Table of lattice parameter a and transverse speed of sound, calculated with PET-OMat-S in UPET 0.3.1, covering 9 crystals with the bcc structure.

| crystal | a (Å) | transverse speed of sound (km/s) |
|---|---|---|
| K | 5.2626 | 1.371 |
| Tl | 3.9746 | 0.576 |
| Sb | 3.7924 | 1.526 |
| Ta | 3.3171 | 1.446 |
| W | 3.1859 | 2.743 |
| Mo | 3.1608 | 3.305 |
| V | 2.9952 | 1.371 |
| Cr | 2.8499 | 3.976 |
| Fe | 2.8344 | 3.162 |

In crystals whose lattice parameter a is larger, the transverse speed of sound is mostly lower. Against the trend, Sb has a transverse speed of sound of 1.526 km/s, higher than the 1.371 km/s of V, even though its lattice parameter a of 3.7924 Å is larger than the 2.9952 Å of V.